We report calculated band gap and formation energy for 16 crystals that contain aluminium. Calculations used PBE in the unnamed code.

```
crystal        structure  band gap (eV)  formation energy (eV/atom)
AlGaO3               R-3          3.779                     -2.3832
YScAl3GaN6            C2          1.781                     -1.0595
Al6NiRh3IrRu        Fmmm          0.000                     -0.9308
YScAl2O6          P4/mmm          1.793                     -2.9930
Al2Ga4As3P3           Cm          1.127                     -0.4290
Sc4AlInN6           C2/m          0.936                     -1.3329
Al6NiAg3           P-3m1          0.000                     -0.1159
AlIn2SbAs2          Imm2          0.000                     -0.2245
AlGa2As2P             Pm          0.992                     -0.4221
AlCu                R-3m          0.000                     -0.1228
ScNb2AlPb4O12       Amm2          2.374                     -2.2026
Al2Ga3InN6          C2/m          1.143                     -0.2391
Li3AlGa2O6          C2/m          4.256                     -2.1927
AlIn2N3             C2/m          0.485                      0.0121
GaAlP2                Cm          1.588                     -0.5262
Al2Cu2Pt            C2/m          0.000                     -0.5008
```

Among the listed crystals, formation energy is highest for AlIn2N3 (0.0121 eV/atom) and lowest for YScAl2O6 (-2.9930 eV/atom). Crystals with a higher formation energy tend to have a smaller band gap. Compared with Al6NiRh3IrRu, Al2Ga3InN6 has a higher formation energy (-0.2391 eV/atom against -0.9308 eV/atom), while its band gap is larger (1.143 eV against 0.000 eV). Li3AlGa2O6 and YScAl2O6 also depart from the trend. Li3AlGa2O6 has the higher formation energy (-2.1927 eV/atom against -2.9930 eV/atom), but its band gap is larger than that of YScAl2O6 (4.256 eV against 1.793 eV). For ScNb2AlPb4O12 and Li3AlGa2O6, formation energy agrees closely (-2.2026 eV/atom against -2.1927 eV/atom), but band gap does not (2.374 eV against 4.256 eV).